For 6 crystals that contain titanium, the formation energy, minimum direct gap, volume per atom and density were computed with r2SCAN. The program used was GPAW. The table summarises the results.

| crystal | formation energy (eV/atom) | minimum direct gap (eV) | volume per atom (Å³) | density (g/cm³) |
|---|---|---|---|---|
| Zr2HfTiS8 (C2/m) | −1.7417 | 0.4 | 22.60 | 4.07 |
| TiRhAs (half-Heusler) | −1.0096 | 2.0 | 16.83 | 7.42 |
| BaTiO3 (P6_3/mmc) | −3.2121 | 2.1 | 14.79 | 5.24 |
| TiO2 (rutile) | −3.2920 | 2.2 | 10.46 | 4.23 |
| ZrTi3O8 (Immm) | −3.3753 | 2.5 | 11.03 | 4.55 |
| Zr2TiPb3O9 (Pm) | −2.6472 | 3.1 | 14.05 | 7.85 |

Among these crystals, the formation energy is highest for TiRhAs and lowest for ZrTi3O8, with values of −1.0096 eV/atom and −3.3753 eV/atom respectively. When we compare volume per atom and formation energy, we find that the two tend to rise together: a larger volume per atom mostly goes with a higher formation energy. Not every crystal fits this picture. For Zr2HfTiS8 the volume per atom is 22.60 Å³, which is larger than the 16.83 Å³ of TiRhAs, but for TiRhAs the formation energy is −1.0096 eV/atom, and that of Zr2HfTiS8, −1.7417 eV/atom, is lower.